**Maximum atomic spin moment, gap between filled and empty levels, distance to the site's neighbours and change in volume per atom of phosphorus-doped crystals that contain oxygen from calculation**

Here you find 15 phosphorus-doped crystals that contain oxygen with their maximum atomic spin moment, gap between filled and empty levels, distance to the site's neighbours and change in volume per atom, each calculated with r2SCAN in the unnamed plane-wave code.

```
crystal	crystal structure	defect	max. spin moment of an atom (μB)	gap between filled and empty levels (eV)	mean distance to neighbours (Å)	change in volume (%)
ZnO	zinc blende	P-doped, cell of 32 atoms	0.28	0.0	2.250	3.5
Zn3CdO4	P3m1	P-doped, cell of 48 atoms	0.27	0.0	2.282	2.4
MgZnO2	P3m1	P-doped, cell of 36 atoms	0.32	0.0	2.346	4.2
In2O3	R-3c	P-doped, cell of 30 atoms	0.52	0.1	2.571	5.1
Ba2LaTaO6	R-3	P-doped, cell of 30 atoms	0.52	0.3	2.579	3.9
Zr2HfTiO8	I-42m	P-doped, cell of 24 atoms	0.36	0.3	2.374	9.1
Ba2In2O5	Ima2	P-doped, cell of 36 atoms	0.47	0.8	2.459	3.8
YGaO3	P6_3cm	P-doped, cell of 30 atoms	0.30	0.8	2.162	4.4
CsIO3	R3m	P-doped, cell of 45 atoms	0.41	0.9	2.364	4.0
ZnSiO3	Imm2	P-doped, cell of 50 atoms	0.29	1.1	2.214	3.8
ZnGeO3	R3c	P-doped, cell of 40 atoms	0.38	1.1	2.194	4.5
BeO	P4_2/mnm	P-doped, cell of 32 atoms	0.31	1.2	2.001	6.9
AlHO2	Pa-3	P-doped, cell of 32 atoms	0.18	1.5	1.770	14.0
MgAl2O4	Cmcm	P-doped, cell of 70 atoms	0.41	1.7	2.249	3.0
CsBe2BO3F2	R32	P-doped, cell of 36 atoms	0.21	1.9	1.826	4.2
```

You can see a tendency for the distance to the site's neighbours to be smaller where the gap between filled and empty levels is larger. Compare P-doped Ba2In2O5 and P-doped ZnO: the gap between filled and empty levels is 0.8 eV for P-doped Ba2In2O5 and 0.0 eV for P-doped ZnO, while the distance to the site's neighbours is 2.459 Å and 2.250 Å. So P-doped Ba2In2O5 has the larger gap between filled and empty levels but a larger distance to the site's neighbours. Compare P-doped Ba2LaTaO6 and P-doped Zn3CdO4 as well. Of the two, P-doped Ba2LaTaO6 shows the larger gap between filled and empty levels, 0.3 eV against 0.0 eV, and still its distance to the site's neighbours of 2.579 Å is larger than the 2.282 Å of P-doped Zn3CdO4.